We report elastic constant C12, shear modulus and formation energy of 12 crystals of space group I-4m2, all computed with PET-OMAD-S using UPET 0.3.1.

```json
[
  {"crystal": "Ge3Pb5C2", "C12 (GPa)": 34.5, "shear modulus (GPa)": 19, "formation energy (eV/atom)": 0.8612},
  {"crystal": "AlIn2Sb2N", "C12 (GPa)": 46.1, "shear modulus (GPa)": 23, "formation energy (eV/atom)": 0.1377},
  {"crystal": "Si4Ge5Pb", "C12 (GPa)": 32.9, "shear modulus (GPa)": 24, "formation energy (eV/atom)": 0.1029},
  {"crystal": "Si5Sn", "C12 (GPa)": 38.1, "shear modulus (GPa)": 38, "formation energy (eV/atom)": 0.0825},
  {"crystal": "AlIn2Sb3", "C12 (GPa)": 21.1, "shear modulus (GPa)": 23, "formation energy (eV/atom)": -0.0821},
  {"crystal": "GaIn2N3", "C12 (GPa)": 64.0, "shear modulus (GPa)": 62, "formation energy (eV/atom)": -0.1684},
  {"crystal": "Ga3BiP2", "C12 (GPa)": 36.9, "shear modulus (GPa)": 30, "formation energy (eV/atom)": -0.1741},
  {"crystal": "Hg5Se4S", "C12 (GPa)": 31.7, "shear modulus (GPa)": 14, "formation energy (eV/atom)": -0.1955},
  {"crystal": "NaLiPdH4", "C12 (GPa)": 19.6, "shear modulus (GPa)": 11, "formation energy (eV/atom)": -0.2825},
  {"crystal": "MgZn2Te3", "C12 (GPa)": 20.9, "shear modulus (GPa)": 18, "formation energy (eV/atom)": -0.5326},
  {"crystal": "VWMo2Si8", "C12 (GPa)": 60.3, "shear modulus (GPa)": 156, "formation energy (eV/atom)": -0.5478},
  {"crystal": "YScAl2Ga4N8", "C12 (GPa)": 104.8, "shear modulus (GPa)": 61, "formation energy (eV/atom)": -0.9785}
]
```

Where the shear modulus is higher, the elastic constant C12 is usually higher too. Ga3BiP2 and AlIn2Sb2N run against this trend. The shear modulus of Ga3BiP2 is higher (30 GPa against 23 GPa), but its elastic constant C12 is lower (36.9 GPa against 46.1 GPa). A further exception is VWMo2Si8: its shear modulus is higher than that of YScAl2Ga4N8 (156 GPa vs. 61 GPa), yet its elastic constant C12 is lower (60.3 GPa vs. 104.8 GPa). Despite similar shear moduli, 62 GPa and 61 GPa, the elastic constant C12 of GaIn2N3 (64.0 GPa) differs clearly from that of YScAl2Ga4N8 (104.8 GPa).